The density of states near the Fermi level and Fermi velocity of 17 crystals of two elements were calculated with WC, using Quantum ESPRESSO, and are given in the table. Relaxation of the structures was done earlier, with PBEsol. Mean atomic mass is not a calculated result. It follows from the formula.

| crystal | structure | mean atomic mass (u) | DOS within 0.2 eV of the Fermi level (states/eV per atom) | mean Fermi velocity (×10⁵ m/s) |
|---|---|---|---|---|
| CoNi2 | fluorite | 58.77 | 1.716 | 1.51 |
| CoCu2 | fluorite | 62.01 | 1.778 | 1.56 |
| CoNi3 | Cu3Au type | 58.75 | 1.489 | 2.39 |
| Ni3Pt | Cmmm | 92.79 | 1.616 | 2.40 |
| Li2Sc | I4/mmm | 19.61 | 0.928 | 2.64 |
| CoNi3 | C2/m | 58.75 | 1.190 | 2.67 |
| CoAg2 | I4/mmm | 91.56 | 1.031 | 3.02 |
| ZrHf | WC type | 134.86 | 0.911 | 3.03 |
| Fe3Pt | Cu3Au type | 90.65 | 1.098 | 3.24 |
| LaHg2 | P6/mmm | 180.03 | 0.683 | 5.63 |
| NbW | Cmme | 138.37 | 0.617 | 6.47 |
| NiSi2 | fluorite | 38.29 | 0.297 | 6.63 |
| TaW | P4/nmm | 182.39 | 0.596 | 7.30 |
| Ag3Au | Cu3Au type | 130.15 | 0.307 | 10.73 |
| GaIn2 | I4/mmm | 99.79 | 0.395 | 11.44 |
| In2Ag | I4/mmm | 112.50 | 0.368 | 12.19 |
| MgAg3 | Cu3Au type | 86.98 | 0.283 | 12.67 |

The highest Fermi velocity belongs to MgAg3 (12.67 ×10⁵ m/s), the lowest Fermi velocity to CoNi2 (1.51 ×10⁵ m/s). Crystals with a higher Fermi velocity mostly have a lower density of states near the Fermi level, with some exceptions. GaIn2 and NiSi2 go against this: GaIn2 has the higher Fermi velocity (11.44 ×10⁵ m/s against 6.63 ×10⁵ m/s) but the higher density of states near the Fermi level (0.395 states/eV per atom against 0.297 states/eV per atom).